The table below covers 8 crystals of space group Cmcm. Its columns give the mean nearest-neighbour distance and minimum direct gap. None of these values was measured. They come from PBEsol calculations in GPAW.

| crystal | mean nearest-neighbour distance (Å) | minimum direct gap (eV) |
|---|---|---|
| NaBCl4 | 2.0249 | 5.82 |
| NaBF4 | 1.5586 | 8.22 |
| NaH2ClO | 1.4921 | 5.13 |
| K2TeOF4 | 2.1615 | 4.96 |
| CsCuO | 2.2247 | 1.12 |
| Cs2PbO3 | 2.3801 | 1.62 |
| NaBBr4 | 2.1814 | 4.39 |
| Y2HfO5 | 2.1083 | 4.40 |

The minimum direct gap spans a range from 1.12 eV for CsCuO to 8.22 eV for NaBF4. Crystals with a larger mean nearest-neighbour distance tend to have a smaller minimum direct gap.

The tendency does not always hold. For NaBCl4 the mean nearest-neighbour distance is 2.0249 Å, for NaH2ClO it is 1.4921 Å. The minimum direct gap of NaBCl4 is 5.82 eV, which is larger than the 5.13 eV of NaH2ClO. The mean minimum direct gap is 5.89 eV for the 4 crystals that contain sodium. It is 3.03 eV for all the others.